For 10 gallium vacancies, the maximum shift of a host atom, defect formation energy and outward shift of the neighbours were calculated with PBE+D3(BJ) using the unnamed code, and the results are given below.

| crystal | crystal structure | defect | max. shift of a host atom (Å) | defect formation energy (eV) | mean outward shift of neighbours (Å) |
|---|---|---|---|---|---|
| VGaTe4 | P2/m | Ga vacancy, cell of 23 atoms | 0.256 | 0.92 | -0.133 |
| Ga8Se5S3 | P3m1 | Ga vacancy (site 1 of 8), cell of 47 atoms | 0.621 | 3.26 | 0.012 |
| Ga3InS4 | P3m1 | Ga vacancy (site 1 of 3), cell of 31 atoms | 0.810 | 3.38 | 0.016 |
| Ga3InSe4 | P2_1/m | Ga vacancy (site 2 of 3), cell of 31 atoms | 1.003 | 2.76 | -0.449 |
| Ga3InSe3S | P3m1 | Ga vacancy (next to 1 Ga and 3 S), +2% biaxial strain in the (0001) plane, cell of 31 atoms | 1.031 | 2.77 | 0.198 |
| GaIn3Te2Se2 | P3m1 | Ga vacancy, cell of 31 atoms | 1.040 | 1.99 | -0.562 |
| GaIn3Se4 | P3m1 | Ga vacancy, cell of 31 atoms | 1.165 | 2.10 | -0.524 |
| GaSe | P-6m2 | Ga vacancy (site 2 of 2), cell of 31 atoms | 1.183 | 1.55 | -0.589 |
| GaS | R-3m | Ga vacancy, +2.4% biaxial strain in the (0001) plane, cell of 51 atoms | 1.198 | 1.11 | -0.597 |
| Ga3InTeSe3 | P3m1 | Ga vacancy (next to 1 Ga and 3 Se), −0.75% biaxial strain in the (0001) plane, cell of 31 atoms | 2.292 | 1.36 | -0.643 |

The largest outward shift of the neighbours was found for the Ga vacancy in Ga3InSe3S, at 0.198 Å. The smallest outward shift of the neighbours belonged to the Ga vacancy in Ga3InTeSe3, at -0.643 Å. A larger maximum shift of a host atom generally went together with a smaller outward shift of the neighbours.

One exception was the Ga vacancy in Ga3InSe3S: its maximum shift of a host atom was larger than that of the Ga vacancy in VGaTe4 (1.031 Å against 0.256 Å), yet its outward shift of the neighbours was larger (0.198 Å against -0.133 Å). Averaged over the 4 crystals that contain sulfur, the outward shift of the neighbours was -0.093 Å. For the remaining crystals the mean was -0.483 Å. A similar maximum shift of a host atom did not mean a similar outward shift of the neighbours: the Ga vacancy in Ga3InSe3S and the Ga vacancy in GaIn3Te2Se2 had 1.031 Å and 1.040 Å, yet 0.198 Å and -0.562 Å.